The table gives calculated band gap and net spin moment per atom for 8 crystals that contain nickel. The calculations were done in VASP at the PBE+U level. We did not relax the structures in this step. They had already been relaxed with PBEsol. We did not need any calculation for the mean atomic mass, because it comes straight from the formula.

<table>
<tr><th>crystal</th><th>structure</th><th>band gap (eV)</th><th>net moment per atom (μB)</th><th>mean atomic mass (u)</th></tr>
<tr><td>TiZnNi3SiO8</td><td>R3m</td><td>3.44</td><td>0.4</td><td>32</td></tr>
<tr><td>TiNi4SiO8</td><td>F-43m</td><td>3.36</td><td>0.6</td><td>31</td></tr>
<tr><td>TiZn2Ni2SiO8</td><td>Imm2</td><td>3.27</td><td>0.3</td><td>32</td></tr>
<tr><td>TiZn3NiSiO8</td><td>R3m</td><td>3.11</td><td>0.1</td><td>33</td></tr>
<tr><td>NiSiBi2O6</td><td>R3</td><td>2.82</td><td>0.2</td><td>60</td></tr>
<tr><td>Ni3SeO6</td><td>R3</td><td>0.81</td><td>0.6</td><td>35</td></tr>
<tr><td>LiFeNi3AgO8</td><td>R3m</td><td>0.00</td><td>0.4</td><td>34</td></tr>
<tr><td>FeNi3Ag2O8</td><td>R-3m</td><td>0.00</td><td>0.4</td><td>41</td></tr>
</table>

On average, the band gap is 3.20 eV for the 5 crystals that contain silicon and 0.27 eV for the rest. Most of the time, the crystals whose band gap is larger are the ones whose mean atomic mass is lower. NiSiBi2O6 and LiFeNi3AgO8 depart from this pattern. The band gap is larger for NiSiBi2O6 (2.82 eV) than for LiFeNi3AgO8 (0.00 eV), yet the mean atomic mass of NiSiBi2O6, at 60 u, is higher than the 34 u found for LiFeNi3AgO8.